The mean nearest-neighbour distance, density and effective electron mass shown here for 6 crystals of space group Cmcm were obtained by calculation, with optB88-vdW as the method and CP2K 2026.2 as the program. The mean atomic mass is not a calculated result. It follows directly from the formula.

\begin{tabular}{lrrrr}
\hline
crystal & mean atomic mass (u) & mean nearest-neighbour distance (Å) & density (g/cm³) & electron mass (mₑ) \\
\hline
SrCaZnN2 & 44.22 & 2.101 & 4.109 & 0.343 \\
CsLuCdS3 & 86.08 & 2.718 & 5.127 & 0.297 \\
CuBiSCl2 & 75.10 & 2.579 & 5.552 & 0.413 \\
CsLuCdSe3 & 109.53 & 2.846 & 5.846 & 0.221 \\
CuBiTeCl2 & 94.21 & 2.762 & 5.861 & 0.321 \\
CuBiSeCl2 & 84.48 & 2.654 & 5.865 & 0.349 \\
\hline
\end{tabular}

Without a single exception, the crystals stand in the same order whether we rank them by mean nearest-neighbour distance or by mean atomic mass. The largest mean nearest-neighbour distance in the table belongs to CsLuCdSe3, at 2.846 Å, and the smallest to SrCaZnN2, at 2.101 Å. The series CuBiSCl2 2.579 Å, CuBiSeCl2 2.654 Å, CuBiTeCl2 2.762 Å replaces one element by the next one down its group, and the mean nearest-neighbour distance grows at every step.